**Crystals of space group Pmm2, mean nearest-neighbour distance and density**

The table gives mean nearest-neighbour distance and density for 14 crystals of space group Pmm2, calculated with PBE in VASP. The mean atomic mass column follows directly from each formula.

| crystal | mean nearest-neighbour distance (Å) | density (g/cm³) | mean atomic mass (u) |
|---|---|---|---|
| PbSnS2 | 2.8578 | 6.13 | 97.51 |
| In3Au4Sn | 2.8349 | 11.74 | 156.38 |
| ScGe2Bi3Te4Se4 | 2.8346 | 6.25 | 117.39 |
| InCuAgAu | 2.8266 | 11.27 | 120.80 |
| In8Sb3As5 | 2.7239 | 5.35 | 103.65 |
| In4BiSbP2 | 2.7188 | 5.54 | 106.50 |
| IrRu11 | 2.6540 | 13.06 | 108.67 |
| AlCuRh2 | 2.5987 | 9.04 | 74.09 |
| Zn8Te3Se3S2 | 2.5205 | 5.70 | 75.43 |
| Al4SbP3 | 2.4243 | 2.93 | 40.33 |
| Nb7MoN8 | 2.1993 | 8.37 | 53.65 |
| NbSnPb2O6 | 2.0589 | 7.31 | 72.20 |
| ZrGeH2 | 1.9311 | 5.33 | 41.47 |
| NaLi3C4 | 1.7830 | 1.41 | 11.48 |

PbSnS2 has the largest mean nearest-neighbour distance in the table, 2.8578 Å. The smallest belongs to NaLi3C4, with 1.7830 Å. Mean nearest-neighbour distance and mean atomic mass tend to rise together in this table. The tendency fails for PbSnS2 and InCuAgAu: mean nearest-neighbour distance 2.8578 Å against 2.8266 Å, mean atomic mass 97.51 u against 120.80 u. The crystal with the larger mean nearest-neighbour distance, PbSnS2, has the lower mean atomic mass. Mean atomic mass values of 103.65 u for In8Sb3As5 and 108.67 u for IrRu11 give another exception: the mean atomic mass of In8Sb3As5 is lower, although its mean nearest-neighbour distance is larger (2.7239 Å against 2.6540 Å). The mean nearest-neighbour distance hardly separates PbSnS2 (2.8578 Å) from In3Au4Sn (2.8349 Å). Their mean atomic masses, 97.51 u and 156.38 u, are clearly apart. Densities from PBE are usually slightly too low, because its volumes are slightly larger than measured.